**Minimum direct gaps computed for crystals that contain lead**

For 12 crystals that contain lead, the table reports minimum direct gaps as obtained from calculations with HSE06. These calculations were carried out in VASP 6.6.1. The atomic positions and cell shapes had been optimised with r2SCAN in advance. The column of mean atomic masses is derived from the formulas, not from the calculations.

```
crystal             mean atomic mass (u)  minimum direct gap (eV)
HfTi2Pb3O9 (Pmm2)                  69.32                     3.56
SrSn2PbO6 (P4/mmm)                 62.82                     4.06
ZrTiPb2O6 (Amm2)                   64.95                     3.90
Ba2TiPbO6 (Amm2)                   62.57                     2.27
Ba2ZrPbO6 (I4/m)                   66.91                     3.72
ZrGe5Pb4 (I-4)                    128.32                     0.60
HfPbO3 (I4/m)                      86.74                     3.45
TiSn2Pb3O9 (Pm)                    70.06                     3.36
CaSn2PbO6 (Pmm2)                   58.07                     3.98
Pb3Te2Se (P-3m1)                  159.30                     1.09
HfTiPb2O6 (P4mm)                   73.68                     3.92
Sn8Pb2Te5Se5 (Cm)                 119.85                     0.35
```

Where the minimum direct gap is larger, the mean atomic mass is usually lower. HfTiPb2O6 runs against this tendency when compared with Ba2TiPbO6. Its minimum direct gap is larger, with 3.92 eV as opposed to 2.27 eV. Its mean atomic mass, however, is higher, with 73.68 u as opposed to 62.57 u.